### Computed volume per atom, density of states near the Fermi level and band gap for a set of crystals of space group R3m that contain oxygen

The table lists the volume per atom, density of states near the Fermi level and band gap of 10 crystals of space group R3m that contain oxygen, calculated with r2SCAN in the unnamed plane-wave code.

\begin{tabular}{lrrr}
\hline
crystal & volume per atom (Å³) & DOS within 0.2 eV of the Fermi level (states/eV per atom) & band gap (eV) \\
\hline
HgO & 17.312 & 0.1 & 0.0 \\
Ga2CO & 12.332 & 0.1 & 0.0 \\
HgSiSnO & 23.086 & 0.1 & 0.0 \\
Hf2CO & 15.276 & 0.3 & 0.0 \\
BaTa3O6 & 12.437 & 0.3 & 0.0 \\
InCuO2 & 13.591 & 0.4 & 0.0 \\
LiTiO2 & 9.283 & 0.4 & 0.0 \\
VWCO & 10.281 & 0.5 & 0.0 \\
TiCuO2 & 10.064 & 0.5 & 0.0 \\
ZnCuO2 & 11.465 & 0.7 & 0.0 \\
\hline
\end{tabular}

- The volume per atom is largest for HgSiSnO, at 23.086 Å³, and smallest for LiTiO2, at 9.283 Å³.
- Where the density of states near the Fermi level is higher, the volume per atom is usually smaller, although the relation is not strict.
- ZnCuO2 does not follow this pattern: its density of states near the Fermi level is higher than that of LiTiO2 (0.7 states/eV per atom against 0.4 states/eV per atom), yet its volume per atom is larger (11.465 Å³ against 9.283 Å³).
- Likewise, Hf2CO has a higher density of states near the Fermi level than Ga2CO (0.3 states/eV per atom and 0.1 states/eV per atom respectively), although its volume per atom, 15.276 Å³, is larger than the 12.332 Å³ found for Ga2CO.